Volume per atom, maximum atomic spin moment and density of states near the Fermi level of crystals of space group I4/mmm

Calculations with PBE in VASP 6.6.1 give the volume per atom, maximum atomic spin moment and density of states near the Fermi level shown here. The set holds 14 crystals of space group I4/mmm.

| crystal | volume per atom (Å³) | max. spin moment of an atom (μB) | DOS within 0.2 eV of the Fermi level (states/eV per atom) |
|---|---|---|---|
| CoNi2Pd | 12.1 | 1.868 | 1.339 |
| Eu2CuO4 | 13.3 | 6.032 | 1.083 |
| TiCo3 | 11.8 | 1.221 | 1.264 |
| Mn3Al | 12.6 | 2.723 | 0.925 |
| SrMnIn2 | 27.7 | 3.789 | 0.770 |
| Fe4Pd | 12.7 | 2.851 | 0.960 |
| YFe2B2 | 12.3 | 0.713 | 0.730 |
| Ni5Cu3 | 11.2 | 0.430 | 1.229 |
| Ni2CuO3 | 9.4 | 1.369 | 0.548 |
| Fe2Ni3Pt2 | 12.7 | 2.785 | 1.245 |
| TmAg2B2C | 14.0 | 1.337 | 1.349 |
| FeCo2 | 11.2 | 2.577 | 0.790 |
| FeCo2Pt2 | 13.1 | 2.739 | 0.911 |
| Fe2Pt3 | 14.3 | 2.972 | 0.681 |

Knowing the maximum atomic spin moment of a crystal here does not help predict its density of states near the Fermi level. Of all the crystals here, TmAg2B2C has the highest density of states near the Fermi level. Its value is 1.349 states/eV per atom. The lowest density of states near the Fermi level is that of Ni2CuO3, 0.548 states/eV per atom.